Computed values of ionisation energy and band gap for films with (110) faces that contain selenium

VASP 6.6.1 calculations with PBEsol provided the ionisation energy and band gap of the 7 films with (110) faces that contain selenium in the table. Structural relaxation preceded these calculations and was performed with PBE.

| crystal | crystal structure | film | ionisation energy (eV) | band gap (eV) |
|---|---|---|---|---|
| GeSe2(110) | I-42d | 12.9 Å | 6.133 | 1.4 |
| Li3PSe2S2(110) | Fmm2 | 14.4 Å | 5.967 | 2.1 |
| AlAgSe2(110) | I-42d | 8.5 Å | 5.794 | 1.6 |
| InCuSe2(110) | I-42d | 4.2 Å | 5.361 | 1.2 |
| GaCuSe2(110) | I-42d | 8.0 Å | 5.199 | 1.0 |
| Sb4Te3Se3(110) | C2/m | 14.0 Å | 5.005 | 0.6 |
| Pb6SeS5(110) | P2/m | 11.1 Å | 4.925 | 0.8 |

The table shows a tendency for the band gap to rise with the ionisation energy. GeSe2(110) and Li3PSe2S2(110) are one exception. GeSe2(110) has the higher ionisation energy of the two, 6.133 eV compared with 5.967 eV, while its band gap, 1.4 eV, is smaller than that of Li3PSe2S2(110), 2.1 eV. The band gap is largest for Li3PSe2S2(110), at 2.1 eV, and smallest for Sb4Te3Se3(110), at 0.6 eV.